Below, 17 point defects in crystals that contain titanium with their maximum shift of a host atom, defect formation energy and outward shift of the neighbours, each value calculated at the SevenNet-0 level in SevenNet.

```
crystal     crystal structure                                                                  defect  max. shift of a host atom (Å)  defect formation energy (eV)  mean outward shift of neighbours (Å)
Ba2ZrTiO6                Amm2                              O vacancy (next to 1 Ti), cell of 29 atoms                          0.416                           5.2                                 0.408
TiO2                     Pnma                               O vacancy (3-fold site), cell of 23 atoms                          0.402                           5.3                                 0.115
TiNbPb2O6              P4/mmm                              O vacancy (next to 2 Nb), cell of 29 atoms                          0.322                           4.8                                −0.035
Hf3TiO8                 I-42m                               O vacancy (4-fold site), cell of 23 atoms                          0.308                           6.0                                −0.022
Ti2AlN               P6_3/mmc                                      Al-on-N antisite, cell of 32 atoms                          0.301                           8.1                                 0.296
MgTi2O5                  Cmcm                     O vacancy (next to 2 Mg and 2 Ti), cell of 47 atoms                          0.266                           4.9                                 0.231
BaTiO3                   Amm2                              O vacancy (next to 2 Ti), cell of 29 atoms                          0.217                           5.5                                 0.114
TiNb2MoN4               P-6m2                                            Nb vacancy, cell of 31 atoms                          0.194                           2.2                                 0.038
Hf2TiSi6                 C222                                     Si-on-Ti antisite, cell of 36 atoms                          0.170                           2.8                                 0.089
SrTiO3                 I4/mcm                                            Ti vacancy, cell of 39 atoms                          0.165                          14.2                                 0.094
TiTaAl6                 P-6m2                              Al vacancy (site 2 of 2), cell of 23 atoms                          0.121                           1.4                                −0.028
Ti2TaNbRu4             P4/mmm                       Ru-on-Ti antisite (site 2 of 2), cell of 32 atoms                          0.105                           2.2                                 0.096
ZrTiSi4                  F222                                     Ti-on-Zr antisite, cell of 36 atoms                          0.082                          −0.1                                −0.074
Ti3W3C5                    Cm                               C vacancy (site 2 of 3), cell of 32 atoms                          0.079                           0.7                                 0.048
Ti4AlGeC2               P-6m2  Al vacancy, −1.2% biaxial strain in the (0001) plane, cell of 31 atoms                          0.062                           2.1                                 0.007
TiGa3              Cu3Au type                                            Ti vacancy, cell of 31 atoms                          0.043                          −0.1                                −0.043
CaTiO3       cubic perovskite                                     Ti-on-Ca antisite, cell of 40 atoms                          0.026                           4.3                                −0.026
```

As a rule, maximum shift of a host atom and defect formation energy go up together here: a larger maximum shift of a host atom mostly comes with a higher defect formation energy. The tendency breaks for the O vacancy in TiNbPb2O6 and the Ti vacancy in SrTiO3. Although the maximum shift of a host atom of the O vacancy in TiNbPb2O6 (0.322 Å) is larger than that of the Ti vacancy in SrTiO3 (0.165 Å), the defect formation energy of the O vacancy in TiNbPb2O6 (4.8 eV) is lower than that of the Ti vacancy in SrTiO3 (14.2 eV). The energies are for neutral defects, and atoms added or removed are exchanged with the pure elements.